**Mean nearest-neighbour distance and density of states near the Fermi level of crystals that contain tin**

This table covers 11 crystals that contain tin. For each crystal it gives the mean nearest-neighbour distance and density of states near the Fermi level. The values come from calculations with PBEsol, run in GPAW.

| crystal | mean nearest-neighbour distance (Å) | DOS within 0.2 eV of the Fermi level (states/eV per atom) |
|---|---|---|
| Re6GeSnC2 (P4/mmm) | 2.2039 | 0.959 |
| AgSnF6 (P-1) | 1.9944 | 0.608 |
| Al3AgSn (Cm) | 2.8087 | 0.395 |
| Si2GeSnP4 (I-4) | 2.3528 | 0.358 |
| CuPdSn2 (Pnnm) | 2.6543 | 0.345 |
| Ag3Hg3Sn2 (Pmm2) | 2.9410 | 0.332 |
| Cu6GeSn (Pmm2) | 2.5855 | 0.256 |
| LiZnAuSn (F-43m) | 2.8157 | 0.237 |
| GeSn3Pb4 (P2) | 2.7867 | 0.185 |
| SnC (R-3m) | 1.8724 | 0.145 |
| ScAgSn (half-Heusler) | 2.7791 | 0.142 |

Sorting these crystals by density of states near the Fermi level gives no clear pattern in the mean nearest-neighbour distance. The largest mean nearest-neighbour distance belongs to Ag3Hg3Sn2. The smallest mean nearest-neighbour distance belongs to SnC.